For 20 crystals that contain titanium, band gaps as calculated with HSEsol using VASP. Structures were relaxed beforehand with LDA. The mean atomic mass is not a calculated result. It follows from the formula.

```
crystal        structure  band gap (eV)  mean atomic mass (u)
Hf3TiO8             Immm            4.2                    59
BaSrTi2O6             Cm            3.3                    42
MgTiO3              P4mm            4.6                    24
SrTi2PbO6          Fm-3m            3.1                    49
PbTiO3              P4mm            2.7                    61
LuScTiGeO6            R3            2.9                    44
Zr3TiSe8            Pmm2            0.9                    79
TiO2            P4_2/mnm            3.4                    27
BaSrTi2O6          Fm-3m            3.3                    42
Ba2TiSnO6           Pmm2            3.8                    54
Ba2HfTiO6           Pmm2            3.8                    60
Ba2ZrTiO6           Pmm2            3.8                    51
TiO2              P3_121            5.1                    27
Zr3TiS8             Pmm2            1.3                    48
KLaTi2O6           Fm-3m            3.2                    37
BaTiO3               R3m            3.5                    47
Ti3SnO8             C2/m            3.2                    33
Ba2SrCaTi4O12       Imm2            3.4                    39
Sc2TiGeO6             R3            2.7                    31
HfTiO4             I-4m2            3.8                    48
```

Between band gap and mean atomic mass there is no clear trend in these data. The 3 crystals that contain zirconium have a mean band gap of 2.0 eV, the others 3.5 eV. Band gap ranges from 0.9 eV for Zr3TiSe8 to 5.1 eV for TiO2 (P3_121).